**The band gap and ionisation energy of films that contain germanium**

Each row of the table is one of 7 films that contain germanium, with its band gap and ionisation energy as obtained from PBE+D3(BJ) calculations in SIESTA 5.4.2. Before these calculations, the structures had been relaxed with a different method, PBEsol.

```
crystal,crystal structure,film,band gap (eV),ionisation energy (eV)
GeO2(100),rutile,11.1 Å,1.923,8.2
GeSnO4(100),Cmmm,6.5 Å,1.122,8.0
Si3GeO8(010),Immm,9.0 Å,2.946,7.7
SiGeN2O(100),P2_1,9.6 Å,2.867,6.7
RbGeCl3(100),P2_1/m,5.5 Å,3.977,6.2
Si2GeN4(010),P2_1/m,5.9 Å,1.585,6.0
SiGeSnN4(010),P2_1/m,7.8 Å,0.271,5.5
```

The values in the table do not show any clear tendency linking the band gap with the ionisation energy.